The table lists distance to the site's neighbours and change in volume per atom for 14 arsenic-doped crystals, calculated with MACE-MPA-0 in MACE.

| crystal | crystal structure | defect | mean distance to neighbours (Å) | change in volume (%) |
|---|---|---|---|---|
| Mg2SiO4 | spinel | As-doped, cell of 28 atoms | 2.28 | 11.88 |
| CuBiSeO | P4/nmm | As-doped, cell of 32 atoms | 2.41 | -0.26 |
| W4Si5Ge3 | Amm2 | As-doped, cell of 36 atoms | 2.70 | 0.69 |
| Si2Ge | P3m1 | As-doped, cell of 24 atoms | 2.47 | 0.15 |
| SrO | rock salt | As-doped, cell of 32 atoms | 2.82 | 4.43 |
| SiO2 | P6_322 | As-doped, cell of 36 atoms | 2.27 | 1.54 |
| Cu2ZnSnSe4 | I-4 | As-doped, cell of 32 atoms | 2.67 | 3.41 |
| AlP | NiAs type | As-doped, −0.5% biaxial strain in the (0001) plane, cell of 72 atoms | 2.60 | 0.21 |
| Na2MgSe2 | Ibam | As-doped, cell of 30 atoms | 2.90 | 0.88 |
| Cd3Se2S | R3 | As-doped, cell of 24 atoms | 2.62 | 1.19 |
| ZnO | zinc blende | As-doped, cell of 32 atoms | 2.09 | 2.03 |
| InN | wurtzite | As-doped, cell of 36 atoms | 2.54 | 3.36 |
| Si5Ge3 | R3m | As-doped, cell of 32 atoms | 2.48 | -0.01 |
| ZrOsP | P-62m | As-doped, cell of 27 atoms | 2.62 | 0.90 |

No clear trend links change in volume per atom to distance to the site's neighbours in this table. Crystals that contain oxygen (5 in the table) average 2.37 Å in distance to the site's neighbours, against 2.62 Å for the others. At the top in distance to the site's neighbours stands As-doped Na2MgSe2 with 2.90 Å, at the bottom As-doped ZnO with 2.09 Å.